We start from a table of 6 sheets that contain indium. For each one it gives the electron affinity, band gap and ionisation energy, as calculated with r2SCAN in VASP. The atomic positions and cell shapes come from an earlier relaxation with PBE+D3(BJ).

```
crystal                         form  electron affinity (eV)  band gap (eV)  ionisation energy (eV)
InS            turned 180°, S over S                     4.5          2.008                   6.469
InSe      parallel, Se over a hollow                     4.5          1.435                   5.912
InAgI4                  single layer                     4.8          1.006                   5.809
MgIn2Se4                    2 layers                     4.6          1.036                   5.607
InTe            parallel, Te over Te                     3.9          1.546                   5.430
In2Te5                      2 layers                     4.1          1.119                   5.173
```

If we order the crystals by band gap, the electron affinity mostly falls along the list. Check InS and In2Te5 for yourself. InS has the larger band gap (2.008 eV, against 1.119 eV for In2Te5), yet its electron affinity (4.5 eV) is larger than that of In2Te5 (4.1 eV). In this set, no crystal has a band gap above that of InS (2.008 eV), and none has one below that of InAgI4 (1.006 eV).